### Calculated net spin moments per atom of crystals that contain ruthenium

We calculate the net spin moments per atom of 9 crystals that contain ruthenium with r2SCAN, using VASP 6.6.1, and collect the results in the table below. The crystal structures stem from an earlier relaxation with PBE. We take the mean atomic mass directly from the formula, not from the calculations. Calculations of this kind leave open whether each crystal can actually be made, and some of the crystals exist only on paper.

```json
[
  {"crystal": "FeRuSb2O6 (C2/m)", "net moment per atom (μB)": 0.6, "mean atomic mass (u)": 50},
  {"crystal": "RuPbS4 (Cmmm)", "net moment per atom (μB)": 0.0, "mean atomic mass (u)": 73},
  {"crystal": "Mn6PdRuN2 (P4/mmm)", "net moment per atom (μB)": 2.0, "mean atomic mass (u)": 57},
  {"crystal": "Ru2Ge3 (I4/mmm)", "net moment per atom (μB)": 0.3, "mean atomic mass (u)": 84},
  {"crystal": "Al2Cu3Ru3 (R-3m)", "net moment per atom (μB)": 0.4, "mean atomic mass (u)": 68},
  {"crystal": "ZrTi2RuO8 (Immm)", "net moment per atom (μB)": 0.2, "mean atomic mass (u)": 35},
  {"crystal": "Ba2NbRuO6 (P4/mmm)", "net moment per atom (μB)": 0.1, "mean atomic mass (u)": 56},
  {"crystal": "MnRuAs (P-62m)", "net moment per atom (μB)": 1.4, "mean atomic mass (u)": 77},
  {"crystal": "ZrRuPb2O6 (R3m)", "net moment per atom (μB)": 0.2, "mean atomic mass (u)": 70}
]
```

The mean atomic mass does not follow the net spin moment per atom in any clear way across these crystals. Mn6PdRuN2 gives the largest net spin moment per atom, 2.0 μB. At the other end, RuPbS4 gives 0.0 μB.